Table of defect formation energy and maximum shift of a host atom for a set of aluminium vacancies

For 8 aluminium vacancies, the defect formation energy and maximum shift of a host atom have been calculated with PBEsol, using GPAW 26.7.0. The results are collected in the table below.

```
crystal     crystal structure                                                      defect  defect formation energy (eV)  max. shift of a host atom (Å)
AlGaIn2As4                R3m                                Al vacancy, cell of 31 atoms                         3.358                           0.68
GaAl3As4                P-43m                                Al vacancy, cell of 31 atoms                         4.034                           0.20
AlInO2               P6_3/mmc                                Al vacancy, cell of 31 atoms                        10.753                           0.17
AlCuAg                   P3m1                                Al vacancy, cell of 26 atoms                         1.140                           0.08
TaNb2Al9                 Immm                  Al vacancy (site 4 of 4), cell of 35 atoms                         2.300                           0.06
TiTaAl2                  Amm2  Al vacancy (next to 4 Al, 6 Ta and 2 Ti), cell of 23 atoms                         3.028                           0.05
Al3Cu                   P-3m1        Al vacancy (next to 9 Al and 3 Cu), cell of 35 atoms                         0.888                           0.04
YAl2              cubic Laves                                Al vacancy, cell of 23 atoms                         1.387                           0.04
```

The values of defect formation energy are bounded by those of the Al vacancy in AlInO2 and the Al vacancy in Al3Cu, at 10.753 eV and 0.888 eV respectively. In general, the higher the defect formation energy, the larger the maximum shift of a host atom, with some exceptions. This does not hold for the Al vacancy in AlInO2 and the Al vacancy in AlGaIn2As4. The defect formation energy is 10.753 eV for the Al vacancy in AlInO2 and 3.358 eV for the Al vacancy in AlGaIn2As4, while the maximum shift of a host atom is 0.17 Å and 0.68 Å, so the maximum shift of a host atom of the Al vacancy in AlInO2 is smaller. The defect energies are stated for neutral defects, with atoms exchanged with the pure elements.